Table of change in volume per atom, distance to the site's neighbours and substitution energy for point defects in crystals that contain arsenic

Here we compare 9 point defects in crystals that contain arsenic. For each one the table gives the change in volume per atom, distance to the site's neighbours and substitution energy. The values come from PBE calculations in the unnamed plane-wave code.

```json
[
  {"crystal": "GaIn3As2P2", "crystal structure": "R3m", "defect": "Si-doped, cell of 32 atoms", "change in volume (%)": -0.45, "mean distance to neighbours (Å)": 2.500, "substitution energy (eV)": 1.431},
  {"crystal": "Al2AsP", "crystal structure": "P-4m2", "defect": "Ti-doped, cell of 32 atoms", "change in volume (%)": 0.65, "mean distance to neighbours (Å)": 2.447, "substitution energy (eV)": 0.911},
  {"crystal": "AlGa3In2As6", "crystal structure": "P3m1", "defect": "Ge-doped, cell of 48 atoms", "change in volume (%)": 0.46, "mean distance to neighbours (Å)": 2.569, "substitution energy (eV)": 1.264},
  {"crystal": "Nb4As3P", "crystal structure": "C2", "defect": "Se-doped, cell of 32 atoms", "change in volume (%)": 0.00, "mean distance to neighbours (Å)": 2.611, "substitution energy (eV)": -0.008},
  {"crystal": "K2GeAs2", "crystal structure": "Ibam", "defect": "Se-doped, cell of 30 atoms", "change in volume (%)": 0.25, "mean distance to neighbours (Å)": 2.709, "substitution energy (eV)": -0.520},
  {"crystal": "Ga2SbAs", "crystal structure": "P-4m2", "defect": "In-doped, cell of 32 atoms", "change in volume (%)": 1.34, "mean distance to neighbours (Å)": 2.735, "substitution energy (eV)": 0.238},
  {"crystal": "GaInSbAs", "crystal structure": "Pmm2", "defect": "Si-doped, cell of 32 atoms", "change in volume (%)": 0.14, "mean distance to neighbours (Å)": 2.560, "substitution energy (eV)": 1.033},
  {"crystal": "Nb6AsP5", "crystal structure": "C2", "defect": "Zr-doped, cell of 60 atoms", "change in volume (%)": 0.50, "mean distance to neighbours (Å)": 2.606, "substitution energy (eV)": -0.296},
  {"crystal": "Al4Ga4Sb5As3", "crystal structure": "Cm", "defect": "Zn-doped, cell of 32 atoms", "change in volume (%)": -0.63, "mean distance to neighbours (Å)": 2.593, "substitution energy (eV)": 0.292}
]
```

Si-doped GaIn3As2P2 has the highest substitution energy in the table, at 1.431 eV. Se-doped K2GeAs2 has the lowest, at -0.520 eV. As a rule, a larger distance to the site's neighbours comes with a lower substitution energy. The rule is a tendency, not a law. Ti-doped Al2AsP has a distance to the site's neighbours of 2.447 Å and a substitution energy of 0.911 eV. Ge-doped AlGa3In2As6 has a larger distance to the site's neighbours, 2.569 Å. Its substitution energy, 1.264 eV, is nonetheless higher. This pair goes against the trend. The 3 crystals that contain indium have a mean substitution energy of 1.243 eV. The others have a mean of 0.103 eV.

The defects have no charge, and their energies assume exchange of atoms with the pure elements.